For 10 crystals of four elements, the table gives band gap on the k-point mesh, maximum atomic spin moment and formation energy. Everything in it was computed with PBE+U in VASP 6.6.1. Zero stands for any gap under 0.1 eV.

```
crystal	gap on the k-point mesh (eV)	max. spin moment of an atom (μB)	formation energy (eV/atom)
Rb2CaCoF6 (P4/mmm)	3.12	2.8	-3.186
LiMnSi2O6 (C2/c)	0.74	3.9	-2.815
La4TlNiO8 (Cmmm)	0.00	1.6	-2.742
TlFeSi3O8 (P-1)	3.22	4.3	-2.723
Sr5Cr4MoO15 (P1)	0.84	2.8	-2.686
NaYV3O8 (P3m1)	1.38	1.0	-2.619
SrVGe2O7 (Cmcm)	2.28	1.1	-2.460
K2CrPd3O6 (R-3m)	0.00	2.9	-1.495
LiFeAgO2 (C2/c)	1.26	3.7	-1.294
EuAl3GaRh (Pmma)	0.00	6.7	-0.586
```

I don't see any clear relation between the formation energy and the maximum atomic spin moment in this table. EuAl3GaRh has the largest maximum atomic spin moment in the table (6.7 μB), and NaYV3O8 has the smallest maximum atomic spin moment (1.0 μB).